Calculations with PBEsol in the unnamed code gave density of states near the Fermi level, volume per atom and maximum zone-centre phonon frequency without LO shift for 13 crystals of two elements. The results are listed below.

| crystal | structure | DOS within 0.2 eV of the Fermi level (states/eV per atom) | volume per atom (Å³) | max. phonon at Γ, no LO shift (cm⁻¹) |
|---|---|---|---|---|
| NaIn | Fd-3m | 0.233 | 24.43 | 173.68 |
| ZrTe | WC type | 0.142 | 23.30 | 210.63 |
| YAu | CsCl type | 0.603 | 22.36 | 104.50 |
| InAg | C2/m | 0.316 | 20.08 | 161.06 |
| In4Cu3 | I4/mmm | 0.364 | 18.75 | 201.16 |
| Au3Pt2 | R-3m | 0.452 | 16.13 | 167.17 |
| TaW7 | Cmmm | 0.402 | 15.89 | 219.57 |
| Pd2Si | antifluorite | 0.579 | 15.07 | 325.11 |
| Al2Mo | P6/mmm | 0.539 | 14.85 | 418.52 |
| RuSi2 | fluorite | 0.734 | 14.85 | 264.71 |
| Ti3Cu2 | I4/mmm | 1.071 | 14.36 | 298.05 |
| ZnCo | P6/mmm | 0.740 | 13.80 | 314.09 |
| NiIr3 | P4/mmm | 1.118 | 13.18 | 253.46 |

NaIn has the largest volume per atom in the table, 24.43 Å³. The smallest volume per atom belongs to NiIr3, with 13.18 Å³. A higher density of states near the Fermi level mostly goes with a smaller volume per atom. YAu and TaW7 break the trend. The density of states near the Fermi level is higher for YAu (0.603 states/eV per atom) than for TaW7 (0.402 states/eV per atom). The volume per atom is larger for YAu (22.36 Å³) than for TaW7 (15.89 Å³).